### Basal-plane phonon-limited resistivity at 300 K, elastic constant C44 and lattice parameter c for a set of crystals of space group P-62m that contain silicon

For 7 crystals of space group P-62m that contain silicon, we calculated the basal-plane phonon-limited resistivity at 300 K, elastic constant C44 and lattice parameter c using PBEsol as implemented in the unnamed plane-wave code, and the results are collected here.

```
crystal      basal-plane phonon-limited resistivity at 300 K (μΩ cm)  C44 (GPa)  c (Å)
TaMoSi                                                            78        153   3.29
NbMoSi                                                            92        144   3.31
HfTiSi                                                            57        117   3.62
ZrTiSi                                                            75        109   3.66
Zr3Ti3SiGe2                                                       79        105   3.71
ScPdSi                                                            50         89   3.91
Cu2Si                                                             15         15   2.63
```

As a general tendency, the elastic constant C44 is higher in crystals whose basal-plane phonon-limited resistivity at 300 K is higher. The trend does not hold for Zr3Ti3SiGe2 and HfTiSi. Although Zr3Ti3SiGe2 has the higher basal-plane phonon-limited resistivity at 300 K (79 μΩ cm versus 57 μΩ cm), its elastic constant C44 of 105 GPa is lower than the 117 GPa of HfTiSi.